Calculated ionisation energy and electron affinity for films that contain nitrogen

HSE06+D3(BJ) calculations in VASP 6.6.1 supplied the ionisation energy and electron affinity of the 6 films that contain nitrogen in the following table. No relaxation was performed at this stage. The structures had already been relaxed with PBEsol.

| crystal | crystal structure | film | ionisation energy (eV) | electron affinity (eV) |
|---|---|---|---|---|
| InN(11-20) | wurtzite | 7.1 Å | 5.894 | 4.62 |
| MgGeN2(11-20) | P3m1 | 9.6 Å | 5.621 | 3.65 |
| GeSnN2(010) | Ima2 | 7.7 Å | 5.075 | 2.98 |
| Al2PN(11-20) | P3m1 | 3.5 Å | 6.377 | 2.80 |
| AlGaPN(11-20) | P3m1 | 3.5 Å | 6.301 | 2.75 |
| AlN(10-10) | wurtzite | 10.8 Å | 6.495 | 2.64 |

Of the crystals in the table, AlN(10-10) has the highest ionisation energy, at 6.495 eV, and GeSnN2(010) the lowest, at 5.075 eV. The electron affinity and the ionisation energy broadly run against each other: crystals whose electron affinity is larger mostly have a lower ionisation energy. An exception is InN(11-20): its electron affinity is larger than that of GeSnN2(010) (4.62 eV against 2.98 eV), yet its ionisation energy is higher (5.894 eV against 5.075 eV). The 3 crystals that contain aluminium have a mean ionisation energy of 6.391 eV, the remainder one of 5.530 eV.